The table holds calculated density, density of states near the Fermi level and lattice parameter a. It covers 6 crystals of space group I4mm that contain germanium. The calculations used rev-vdW-DF2 in CP2K. Unlike the other columns, the mean atomic mass follows from the formula.

```
crystal	density (g/cm³)	mean atomic mass (u)	DOS within 0.2 eV of the Fermi level (states/eV per atom)	a (Å)
WSiGe	10.77	94.9	0.19	3.291
LaIrGe3	8.81	109.8	0.29	4.504
SrPtGe3	7.73	100.1	0.34	4.586
MoSiGe	7.44	65.6	0.15	3.286
LaRhGe3	7.41	91.9	0.33	4.496
VSiGe	6.01	50.6	0.44	3.220
```

The lattice parameter a and the mean atomic mass tend to rise together. A larger lattice parameter a usually comes with a higher mean atomic mass. Not every pair fits. For SrPtGe3 the lattice parameter a is 4.586 Å and the mean atomic mass is 100.1 u. For LaIrGe3 they are 4.504 Å and 109.8 u. The mean atomic mass of SrPtGe3 is lower, although its lattice parameter a is larger. Of the crystals listed, 3 contain silicon. Mean lattice parameter a: 3.266 Å. Mean for the remainder: 4.529 Å. The lattice parameter a is almost equal for WSiGe (3.291 Å) and MoSiGe (3.286 Å). The mean atomic mass is not: 94.9 u against 65.6 u.